# Table of density and mean nearest-neighbour distance for crystals that contain gallium

Listed below are the calculated density and mean nearest-neighbour distance of 16 crystals that contain gallium. All values come from PET-MAD-S 1.6 calculations carried out in UPET.

| crystal | density (g/cm³) | mean nearest-neighbour distance (Å) |
|---|---|---|
| GaIn2As3 (Cc) | 5.487 | 2.5197 |
| Al3Ga3Bi2Sb3As (Cm) | 5.492 | 2.5985 |
| GaInSb2 (R3m) | 5.551 | 2.7032 |
| Al2GaAs3 (Imm2) | 4.212 | 2.4572 |
| Al2GaAsP2 (P3m1) | 3.395 | 2.3840 |
| Al4GaN5 (R3m) | 3.870 | 1.8951 |
| Al2Ga2As3N (Pm) | 4.572 | 2.1959 |
| YScGa2N4 (P3m1) | 4.960 | 2.0154 |
| Sc3GaN4 (Cmmm) | 4.966 | 2.1885 |
| AlGa2InSb4 (P-4m2) | 5.221 | 2.6894 |
| Ga3Sb2P (I-4m2) | 5.187 | 2.5337 |
| Ga2BiSb (Pmm2) | 6.397 | 2.6965 |
| GaIn3As4 (Cm) | 5.492 | 2.5500 |
| Al2GaIn3As4P2 (Pm) | 4.651 | 2.4720 |
| Al2GaInN4 (I-4) | 5.183 | 1.9348 |
| GaInBi2 (R-3m) | 8.813 | 3.0124 |

As a general tendency, the mean nearest-neighbour distance is larger where the density is higher. The tendency does not hold for every pair. For Al2GaInN4, the density is higher than for Al2GaAs3 (5.183 g/cm³ and 4.212 g/cm³), but the mean nearest-neighbour distance is smaller (1.9348 Å and 2.4572 Å). Separating the 3 crystals that contain bismuth from the rest gives a mean density of 6.901 g/cm³ for the former and 4.827 g/cm³ for the latter. For Ga3Sb2P and Al2GaInN4, the density is nearly equal (5.187 g/cm³ and 5.183 g/cm³), while the mean nearest-neighbour distance differs markedly (2.5337 Å and 1.9348 Å).

Not all of the crystals considered here are necessarily accessible, since calculations of this kind do not decide that, and some exist only on paper.